### Computed longitudinal speed of sound and minimum direct gap for crystals of two elements

This memo covers 17 crystals of two elements. Their longitudinal speed of sound and minimum direct gap come from r2SCAN calculations run in VASP 6.6.1 and are given in the table that follows.

```
crystal     structure  longitudinal speed of sound (km/s)  minimum direct gap (eV)
Si3Sn            Cmcm                                6.43                      0.6
CdP4           P2_1/c                                5.35                      0.8
SiGe       I2_12_12_1                                6.56                      0.9
CuCl      zinc blende                                4.05                      1.0
Sr3As2           R-3c                                3.81                      1.3
Al2Ru            Fddd                                7.38                      1.3
CuI       zinc blende                                3.38                      1.7
CsAu        CsCl type                                1.88                      1.9
Mg2Sn    antifluorite                                5.14                      2.0
GeS2           P3_121                                4.07                      2.3
BaO         rock salt                                4.67                      2.4
Au2S            Pn-3m                                2.96                      2.4
MnF2           rutile                                5.87                      3.1
MgSe              R3m                                4.76                      3.4
BaH2             Pnma                                3.65                      3.8
ZrO2         P4_2/nmc                                6.97                      4.7
BaCl2        fluorite                                3.77                      6.0
```

- There is no clear connection here between longitudinal speed of sound and minimum direct gap.
- With almost equal longitudinal speed of sound, 3.81 km/s for Sr3As2 and 3.77 km/s for BaCl2, the two crystals still differ clearly in minimum direct gap, at 1.3 eV and 6.0 eV.
- Of the crystals listed, Al2Ru has the highest longitudinal speed of sound (7.38 km/s) and CsAu has the lowest longitudinal speed of sound (1.88 km/s).